The density of states near the Fermi level and net spin moment per atom of 14 films that contain aluminium are listed in the table below. All values were calculated with PBEsol in VASP.

\begin{tabular}{lrrrr}
\hline
crystal & crystal structure & film & DOS within 0.2 eV of the Fermi level (states/eV per atom) & net moment per atom (μB) \\
\hline
AlCo2Pt(110) & Pmmm & 8.5 Å & 1.31 & 0.72 \\
Al3Fe2(001) & I4/mmm & 21.4 Å & 0.86 & 0.01 \\
TaMn2Al(110) & Heusler & 8.4 Å & 0.94 & 0.74 \\
AlCoPt(100) & I4mm & 5.5 Å & 0.92 & 0.56 \\
AlCo3(111) & Cu3Au type & 8.1 Å & 1.38 & 1.01 \\
Mn2AlB2(100) & Cmmm & 10.1 Å & 0.59 & 0.48 \\
Al6Ni5Cu4Ru5(110) & – & 10 Å, Cu at the surface & 0.79 & 0.02 \\
MnAlAu2(110) & Heusler & 8.9 Å & 0.46 & 1.01 \\
MnAl2FeGe2(100) & – & 8 Å, Fe at the surface & 0.62 & 0.67 \\
Mn2AlGaGe2(001) & – & 12 Å, Ga at the surface & 0.52 & 0.74 \\
V2AlGa4(100) & – & 9 Å, Al at the surface & 0.55 & 0.13 \\
AlCo3Pt2(110) & – & 11 Å, Al at the surface & 1.32 & 0.84 \\
AlFeCo2(110) & – & 8 Å, Fe at the surface & 0.90 & 1.15 \\
AlCoPtIr(110) & – & 8 Å, Pt at the surface & 1.21 & 0.34 \\
\hline
\end{tabular}

Values of the net spin moment per atom range from 0.01 μB for Al3Fe2(001) to 1.15 μB for AlFeCo2(110). For the crystals considered here, net spin moment per atom and density of states near the Fermi level vary largely independently of each other.